Table of volume per atom, formation energy and net spin moment per atom: crystals of three elements

The following table gives volume per atom, formation energy and net spin moment per atom for 16 crystals of three elements. These are calculated values, obtained with VASP at the PBE+U level. The mean atomic mass column comes from the formula alone and involves no calculation.

```
crystal,volume per atom (Å³),formation energy (eV/atom),net moment per atom (μB),mean atomic mass (u)
Gd4Ga12Ni (Im-3m),19.03,-0.550,0.000,89.7
FeNi2F9 (P-3m1),13.97,-2.140,0.000,28.7
Eu2Ga5Cu3 (P-4m2),19.55,-0.342,0.000,84.3
KCo4F13 (I-4),12.30,-2.181,0.000,29.0
CrHg2O3 (C2/c),14.87,-1.210,0.000,83.5
TlCo2F6 (P1),14.47,-2.201,0.000,48.5
TiFeO3 (R-3),10.89,-2.722,0.000,30.3
MnHg4O5 (P3m1),17.64,-0.789,0.002,93.7
MgNi5O8 (F-43m),10.23,-1.298,0.143,31.8
MnNi6O8 (Fm-3m),9.89,-1.384,0.200,35.7
CrS2O6 (P2_1/c),14.65,-1.733,0.222,23.6
Y4Ni3O10 (I4/mmm),11.28,-2.604,0.235,40.7
La3Ni2O7 (Cmcm),12.95,-2.839,0.250,53.8
Mn5Tl3O14 (P31m),15.27,-1.289,0.455,50.5
Cr3TlF10 (Fm-3m),11.59,-2.489,0.643,39.3
Eu2Ga12Ni (P4/nbm),19.75,-0.347,0.943,80.0
```

Of the crystals listed, Eu2Ga5Cu3 has the highest formation energy (−0.342 eV/atom) and La3Ni2O7 the lowest (−2.839 eV/atom). A larger volume per atom tends to go with a higher formation energy, although not in every case. This does not hold for every pair. La3Ni2O7 has the larger volume per atom (12.95 Å³ against 9.89 Å³ for MnNi6O8), yet its formation energy is lower: −2.839 eV/atom against −1.384 eV/atom. Another exception concerns TlCo2F6 and MgNi5O8. Although TlCo2F6 has the larger volume per atom of the two, 14.47 Å³ as opposed to 10.23 Å³, its formation energy of −2.201 eV/atom is lower than the −1.298 eV/atom found for MgNi5O8. Averaged over the 3 crystals that contain gallium, the formation energy is −0.413 eV/atom. For the others the mean is −1.914 eV/atom.